**A table of calculated densities of states near the Fermi level for crystals of space group P3m1 that contain sulfur**

For 14 crystals of space group P3m1 that contain sulfur, the densities of states near the Fermi level were computed at the LDA level with GPAW. The values are given in the table. The calculations were carried out on structures relaxed with PBE+D3(BJ). The mean atomic mass in the table was obtained directly from the formula and not from the calculations.

| crystal | DOS within 0.2 eV of the Fermi level (states/eV per atom) | mean atomic mass (u) |
|---|---|---|
| TaReTe2S2 | 0.82 | 114.4 |
| ZrNbTeS3 | 0.76 | 68.0 |
| NbSbS4 | 0.61 | 57.2 |
| TaSbS4 | 0.55 | 71.8 |
| VSbS4 | 0.53 | 50.2 |
| TaSnSeS3 | 0.45 | 79.1 |
| HfTaVS6 | 0.44 | 67.0 |
| Sn2Se3S | 0.43 | 84.4 |
| NbSnS4 | 0.38 | 56.6 |
| HfTaSeS3 | 0.38 | 89.1 |
| Ti2Se3S | 0.31 | 60.8 |
| Hf2TaSeS5 | 0.29 | 86.4 |
| TiSeS | 0.26 | 53.0 |
| Pt3Se5S | 0.24 | 112.5 |

The values gave no indication of a clear link between the mean atomic mass and the density of states near the Fermi level. A mean density of states near the Fermi level of 0.34 states/eV per atom was found for the 7 crystals that contain selenium, and one of 0.58 states/eV per atom for the rest.